## Density, effective electron mass, volume per atom and minimum direct gap of crystals that contain bismuth, a worked exercise

We begin with a table of 9 crystals that contain bismuth, giving the density, effective electron mass, volume per atom and minimum direct gap of each as calculated with PBE+D3 in the program CP2K.

| crystal | density (g/cm³) | electron mass (mₑ) | volume per atom (Å³) | minimum direct gap (eV) |
|---|---|---|---|---|
| CuBiO2 (P3m1) | 7.5 | 0.54 | 16.967 | 0.88 |
| BiSbSe2Br2 (P2_1/m) | 5.9 | 0.33 | 30.584 | 1.44 |
| BiSbSe2Cl2 (P2_1/m) | 5.4 | 0.32 | 28.437 | 1.44 |
| BiCl3 (P-31m) | 4.1 | 0.75 | 31.991 | 2.91 |
| BiPF10 (P-1) | 3.9 | 1.73 | 15.103 | 1.84 |
| Mg3Bi2S2Cl8 (C2/m) | 3.7 | 0.95 | 25.161 | 1.96 |
| LuBiO3 (P3m1) | 10.0 | 0.34 | 14.411 | 1.53 |
| BiSCl (Pnma) | 5.8 | 0.45 | 26.470 | 1.83 |
| BiBr3 (P-31m) | 5.2 | 0.49 | 35.586 | 2.46 |

The minimum direct gap and the density broadly move in opposite directions: the crystals with a larger minimum direct gap are, for the most part, those with a lower density. This does not hold for every pair. Although the minimum direct gap of BiCl3 (2.91 eV) is larger than that of Mg3Bi2S2Cl8 (1.96 eV), the density of BiCl3 is higher: 4.1 g/cm³ against 3.7 g/cm³. The 4 crystals that contain chlorine have a mean density of 4.8 g/cm³, while the others average 6.5 g/cm³. The density is highest for LuBiO3 (10.0 g/cm³) and lowest for Mg3Bi2S2Cl8 (3.7 g/cm³).